For 9 crystals of space group I422, I calculated the volume per atom and density of states near the Fermi level with PBEsol in Quantum ESPRESSO 7.5. The results are in the table below.

| crystal | volume per atom (Å³) | DOS within 0.2 eV of the Fermi level (states/eV per atom) |
|---|---|---|
| ScNbSn4 | 22.957 | 0.74 |
| Ni4BC | 8.407 | 0.54 |
| AuRhPb4 | 23.260 | 0.51 |
| Ta4BC | 13.000 | 0.49 |
| In4NiAg | 19.785 | 0.46 |
| Pd4BC | 11.578 | 0.41 |
| In4CuAg | 20.400 | 0.39 |
| Al4CuRh | 14.855 | 0.38 |
| ZnAl4Cu | 15.123 | 0.28 |

Of the crystals in the table, AuRhPb4 has the largest volume per atom, at 23.260 Å³, and Ni4BC has the smallest volume per atom, at 8.407 Å³. There is no evident connection between the volume per atom and the density of states near the Fermi level among these crystals. Although the volume per atom of ScNbSn4 and that of AuRhPb4 are almost equal, at 22.957 Å³ and 23.260 Å³, their density of states near the Fermi level differs clearly: 0.74 states/eV per atom against 0.51 states/eV per atom.